### Computed band gaps of crystals with the cubic perovskite structure

We calculated the band gaps of 9 crystals with the cubic perovskite structure with mBJ, using VASP, and collected the results in the table below. We took structures that had already been relaxed with LDA. The mean atomic mass in the table comes straight from the formula, not from the calculations.

| crystal | mean atomic mass (u) | band gap (eV) |
|---|---|---|
| CsTlI3 | 143.6 | 0.000 |
| TiSnO3 | 42.9 | 1.373 |
| PbTiO3 | 60.6 | 2.209 |
| BaTiO3 | 46.6 | 2.762 |
| SrTiO3 | 36.7 | 2.961 |
| CsPbF3 | 79.4 | 3.577 |
| RbNiF3 | 40.2 | 6.108 |
| RbZnF3 | 41.6 | 6.778 |
| RbMgF3 | 33.4 | 10.938 |

The mean atomic mass and the band gap mostly move in opposite directions here. A crystal with a higher mean atomic mass usually has a smaller band gap. The trend does not hold for CsPbF3 and TiSnO3. The mean atomic mass is 79.4 u for CsPbF3 and 42.9 u for TiSnO3, while the band gap is 3.577 eV for CsPbF3, which is larger than the 1.373 eV of TiSnO3. RbZnF3 is another exception: its mean atomic mass is higher than that of SrTiO3 (41.6 u against 36.7 u), yet its band gap is larger (6.778 eV against 2.961 eV). The mean band gap is 7.941 eV for the group of 3 crystals that contain rubidium, against 2.147 eV outside that group. Of all the crystals listed, RbMgF3 has the largest band gap at 10.938 eV, while CsTlI3 has the smallest at 0.000 eV.